**Bulk modulus, Poisson's ratio, longitudinal speed of sound and volume per atom for a set of crystals of space group R-3m**

Each row gives the calculated bulk modulus, Poisson's ratio, longitudinal speed of sound and volume per atom of one of 6 crystals of space group R-3m (MACE-MPA-0, MACE).

| crystal | bulk modulus (GPa) | Poisson's ratio | longitudinal speed of sound (km/s) | volume per atom (Å³) |
|---|---|---|---|---|
| Co4NiSi10 | 188.38 | 0.34 | 7.57 | 13.036 |
| ZrVN2 | 223.00 | 0.31 | 7.22 | 10.394 |
| K2SrC2O6 | 39.58 | 0.29 | 4.89 | 15.675 |
| LiAsO2 | 69.83 | 0.37 | 4.75 | 11.105 |
| LiAg7O4 | 58.74 | 0.46 | 3.20 | 18.029 |
| Cd6Sb3As | 34.00 | 0.43 | 2.61 | 30.737 |

The Poisson's ratio is highest for LiAg7O4, at 0.46, and lowest for K2SrC2O6, at 0.29. Broadly, longitudinal speed of sound and Poisson's ratio run opposite, so a higher longitudinal speed of sound usually means a lower Poisson's ratio. Compare Co4NiSi10 and K2SrC2O6: the longitudinal speed of sound is 7.57 km/s against 4.89 km/s, so higher for Co4NiSi10, but the Poisson's ratio of Co4NiSi10, 0.34, is higher than the 0.29 of K2SrC2O6.